Results for films that contain zinc: ionisation energy, electron affinity and minimum direct gap

Using the unnamed code at the PBEsol level, the ionisation energy, electron affinity and minimum direct gap were computed for 9 films that contain zinc, and the table below reports them.

| crystal | crystal structure | film | ionisation energy (eV) | electron affinity (eV) | minimum direct gap (eV) |
|---|---|---|---|---|---|
| Zn4CdTe4Se(100) | Imm2 | 6.4 Å | 5.315 | 3.7 | 1.72 |
| ZnHgS2(10-10) | P6_3mc | 3.4 Å | 5.473 | 4.1 | 1.35 |
| Zn5Se2S3(100) | C2 | 17.3 Å | 5.730 | 4.4 | 1.32 |
| Mg2ZnSe2S(100) | Cmc2_1 | 6.2 Å | 5.843 | 3.2 | 2.60 |
| ZnSe(11-20) | R3m | 4.0 Å | 5.869 | 3.3 | 2.59 |
| MgZnSe2(11-20) | R3m | 8.2 Å | 5.980 | 3.7 | 2.26 |
| ZnS(11-20) | R3m | 3.8 Å | 6.148 | 3.2 | 2.98 |
| Zn4SeS3(11-20) | P3m1 | 3.8 Å | 6.215 | 3.2 | 3.05 |
| ZnGeO3(001) | Pnma | 5.0 Å | 6.705 | 5.1 | 1.70 |

Across the table, crystals with a larger minimum direct gap mostly have a smaller electron affinity, although the link is not strict. The tendency does not hold for ZnGeO3(001) and ZnHgS2(10-10). Here the crystal with the larger minimum direct gap is ZnGeO3(001) (1.70 eV against 1.35 eV), but the electron affinity of ZnGeO3(001) (5.1 eV) is larger than that of ZnHgS2(10-10) (4.1 eV). Of the crystals in the table, Zn4SeS3(11-20) has the largest minimum direct gap, at 3.05 eV, and Zn5Se2S3(100) the smallest minimum direct gap, at 1.32 eV.